**Calculated density and mean nearest-neighbour distance of crystals that contain palladium**

The table lists density and mean nearest-neighbour distance for 7 crystals that contain palladium, calculated with PBEsol in the unnamed code.

| crystal | structure | density (g/cm³) | mean nearest-neighbour distance (Å) |
|---|---|---|---|
| Na4CuPdF8 | P-1 | 3.83 | 2.031 |
| Na2AgPdF6 | Fm-3m | 4.05 | 2.251 |
| Pd4Si3Ge | Pm | 8.14 | 2.442 |
| FePd6Pt | Cmcm | 12.86 | 2.697 |
| Ta3Pd2 | I4/mmm | 15.31 | 2.730 |
| Y3Pd4 | R-3 | 8.23 | 2.826 |
| Th2Pd | I4/mcm | 12.39 | 3.025 |

Of all entries, Th2Pd shows the largest mean nearest-neighbour distance (3.025 Å) and Na4CuPdF8 the smallest (2.031 Å). Where the mean nearest-neighbour distance is larger, the density is usually higher too. Compared with FePd6Pt, Y3Pd4 has a larger mean nearest-neighbour distance (2.826 Å against 2.697 Å) but a lower density (8.23 g/cm³ against 12.86 g/cm³), contrary to the tendency.